The table below lists the mean nearest-neighbour distance and surface energy of 8 films that contain gold, all calculated with SevenNet-l3i5 in SevenNet.

```
crystal         crystal structure    film  mean nearest-neighbour distance (Å)  surface energy (J/m²)
CoAuSe4(010)               P2_1/c   9.0 Å                                2.394                   0.14
CsNaAu2(110)               P4/mmm   8.3 Å                                3.184                   0.15
AuPdSn2(10-10)              P-3m1  11.0 Å                                2.745                   0.48
SrAuSi3(100)                 I4mm   4.5 Å                                2.632                   0.54
BeAu(001)                   P2_13   4.7 Å                                2.214                   0.89
TiAu(110)                    Pmma   6.1 Å                                2.714                   1.16
AuPd(11-20)                  R-3m   8.6 Å                                2.786                   1.32
AuPt(110)                  P4/mmm   5.9 Å                                2.781                   1.40
```

We find no clear connection between the mean nearest-neighbour distance and the surface energy of these crystals.